The table below lists the mean nearest-neighbour distance and effective hole mass of 7 crystals of two elements, all calculated with optB88-vdW in CP2K 2026.2.

```
crystal           mean nearest-neighbour distance (Å)  hole mass (mₑ)
SrH2 (Pnma)                                    2.4692             3.5
Na3P (ReO3 type)                               2.7524             1.4
MoTe2 (R3m)                                    2.7709             1.3
CdF2 (fluorite)                                2.3638             2.7
CaH2 (Pnma)                                    2.2770             1.7
AlSe (C2/m)                                    2.4822             0.4
BaSe (rock salt)                               3.3400             0.4
```

The mean nearest-neighbour distance and the effective hole mass broadly move in opposite directions: the crystals with a larger mean nearest-neighbour distance are, for the most part, those with a smaller effective hole mass. Compare SrH2 with CaH2. The mean nearest-neighbour distance of SrH2 is larger (2.4692 Å against 2.2770 Å), while its effective hole mass is larger (3.5 mₑ against 1.7 mₑ).